### Point defects in crystals that contain platinum and their change in volume per atom and distance to the site's neighbours

The table below lists the change in volume per atom and distance to the site's neighbours of 15 point defects in crystals that contain platinum, as calculated with PET-OMAD-S in UPET.

| crystal | crystal structure | defect | change in volume (%) | mean distance to neighbours (Å) |
|---|---|---|---|---|
| PdPtSi2 | Pmn2_1 | 25% Ga | 1.3 | 2.6223 |
| Sr2Cd5Pt5 | Amm2 | 16.7% Ba | 0.6 | 3.5493 |
| PtRu | P4/mmm | 25% Pd, −1.6% biaxial strain in the (001) plane | -0.2 | 2.6973 |
| Ni2PtIrSi4 | Pm | 12.5% Pd, −1% biaxial strain in the (100) plane | 0.9 | 2.6241 |
| LiMg2Pt | R-3m | 12.5% Pd, +2% biaxial strain in the (111) plane | 0.1 | 2.8219 |
| Pt5Rh3 | I4/mmm | 20% Zn | -1.9 | 2.7133 |
| PdPt3Si2Ge2 | Pm | 12.5% Ga | -0.2 | 2.6369 |
| LaPt5 | P6/mmm | 10% Cu | -1.6 | 2.6331 |
| Mg2Pt | antifluorite | Zn-doped, cell of 24 atoms | -1.1 | 2.6241 |
| Al4CuPt3 | R3 | 12.5% Cd | 2.5 | 2.7260 |
| La8Pt5Ir | I-4 | 12.5% Hf | -2.1 | 2.7197 |
| PdPt3Si4 | Pm | Sb-doped, cell of 32 atoms | 2.3 | 2.7447 |
| Ni3PtSi4 | R3 | 6.25% Ge | 0.8 | 2.7040 |
| InHgPt | P4_2/mmc | 12.5% Au | 0.9 | 2.8257 |
| PtSi | Pnma | 12.5% Pd | -0.3 | 2.6535 |

Among the crystals in the table, Al4CuPt3 with 12.5% Cd has the largest change in volume per atom, at 2.5 %, while La8Pt5Ir with 12.5% Hf has the smallest, at -2.1 %. No clear relation between the distance to the site's neighbours and the change in volume per atom appears in this table.